## Computed minimum direct gaps for crystals that contain lead

The table holds 14 crystals that contain lead. It lists their minimum direct gaps. VASP was used to compute these with MS2. Before these calculations, the structures had been relaxed with PBE. The mean atomic mass is a property of the formula. The calculations do not produce it.

| crystal | structure | minimum direct gap (eV) | mean atomic mass (u) |
|---|---|---|---|
| Ti2GePbO6 | I4mm | 2.771 | 47.2 |
| PbTiO3 | I4/m | 2.592 | 60.6 |
| PbTiO3 | Amm2 | 2.705 | 60.6 |
| TiSnPb2O6 | P4/mmm | 2.319 | 67.7 |
| TiPbS3 | Amm2 | 1.281 | 70.2 |
| ZrSnPb2O6 | P4/mmm | 2.448 | 72.0 |
| Ba4PbO5 | I4/mmm | 1.144 | 83.7 |
| Mg2Pb4SeS5 | P3m1 | 1.698 | 93.1 |
| TiPbSe3 | Amm2 | 0.838 | 98.4 |
| Cd5PbTe5Se | P3m1 | 0.686 | 123.9 |
| Pb4SeS3 | R-3m | 0.569 | 125.5 |
| Pb2SeS | P3m1 | 1.414 | 131.4 |
| Pb2SeS | R-3m | 0.546 | 131.4 |
| Pb5Te2SeS2 | I4mm | 0.699 | 143.4 |

Of all crystals here, Ti2GePbO6 has the largest minimum direct gap. Its value is 2.771 eV. The smallest minimum direct gap is that of Pb2SeS (R-3m), at 0.546 eV. The mean atomic mass mostly falls as the minimum direct gap grows. A few crystals may break this pattern.

Pb2SeS (P3m1) and TiPbSe3 go against this tendency. Pb2SeS (P3m1) has the larger minimum direct gap, 1.414 eV against 0.838 eV. Yet its mean atomic mass is higher, 131.4 u against 98.4 u. Consider the 6 crystals that contain oxygen. On average their minimum direct gap is 2.330 eV. The other crystals average 0.966 eV.